Crystals of space group C2/m: mean nearest-neighbour distance and net spin moment per atom

I ran r2SCAN calculations in GPAW on 7 crystals of space group C2/m, and the table below collects their mean nearest-neighbour distance and net spin moment per atom.

```
crystal    mean nearest-neighbour distance (Å)  net moment per atom (μB)
CoH4Cl2O2                               1.3661                       0.3
FeH4Cl2O2                               1.3814                       0.4
V2Mn2O7                                 1.7912                       0.9
Ti3WO8                                  1.9617                       0.2
Sr2RuSnO6                               2.1008                       0.2
MnCo2Se4                                2.4294                       0.7
CsCrCl3                                 2.6435                       0.8
```

For mean nearest-neighbour distance, the range runs from 1.3661 Å for CoH4Cl2O2 up to 2.6435 Å for CsCrCl3. Across this table, knowing the mean nearest-neighbour distance says little about the net spin moment per atom.